## Calculated formation energy and band gap of crystals of four elements

The table below lists the formation energy and band gap of 10 crystals of four elements. All values were calculated with HSE06 using the unnamed code.

| crystal | formation energy (eV/atom) | band gap (eV) |
|---|---|---|
| ZrTiZn2O6 (R3) | -2.59 | 4.9 |
| Zn2GeSnO6 (R3) | -1.59 | 3.8 |
| Zn4CdTe4Se (Imm2) | -0.65 | 1.9 |
| Ba2HfSe2S2 (I4/mmm) | -2.11 | 1.4 |
| AlGaAu2O4 (R-3m) | -1.55 | 1.4 |
| HfTiSi3Ge (C2) | -0.48 | 0.0 |
| Ti2VSi4Ge2 (C222) | -0.47 | 0.0 |
| TiNbCN (P4mm) | -1.16 | 0.0 |
| TiRu2MoN4 (P3m1) | -0.10 | 0.0 |
| TiWSi2Ge2 (F222) | -0.27 | 0.0 |

Among the crystals in the table, TiRu2MoN4 has the highest formation energy (-0.10 eV/atom), and ZrTiZn2O6 has the lowest formation energy (-2.59 eV/atom). If we compare the formation energy with the band gap, we see a general tendency for a higher formation energy to come with a smaller band gap. An exception is Zn4CdTe4Se. Its formation energy (-0.65 eV/atom) is higher than that of Ba2HfSe2S2 (-2.11 eV/atom), while its band gap (1.9 eV) is larger than that of Ba2HfSe2S2 (1.4 eV). On average, the formation energy is -1.91 eV/atom for the 3 crystals that contain oxygen and -0.75 eV/atom for the rest.